# Table of maximum atomic spin moments for crystals of 5 elements

This entry collects the maximum atomic spin moments of 10 crystals of 5 elements. The values are results of TPSS calculations performed with VASP 6.6.1. All structures used here were first relaxed with PBEsol. Unlike the other columns, the mean atomic mass requires no calculation, being fixed by the formula.

| crystal | structure | mean atomic mass (u) | max. spin moment of an atom (μB) |
|---|---|---|---|
| MgCuGeSnO6 | R3 | 37.5 | 0.6 |
| FeCoSb2PS | Pm | 70.2 | 0.8 |
| MnAl5Co2PtIr | Pm | 69.5 | 1.1 |
| MnAl5Co2NiPt | Pm | 56.1 | 1.2 |
| MnAl5Co2CuPt | Pm | 56.6 | 1.3 |
| MnAl5Co2AuPt | Pm | 70.0 | 1.7 |
| HfTiVWO8 | P2 | 49.1 | 1.9 |
| MnCrFe8Si2B4 | I4/m | 40.8 | 2.1 |
| BaSrFeBiO6 | F-43m | 58.6 | 2.5 |
| K2MnCdCu2S4 | P-4m2 | 50.1 | 4.1 |

Within this set of crystals, the maximum atomic spin moment shows no evident dependence on the mean atomic mass.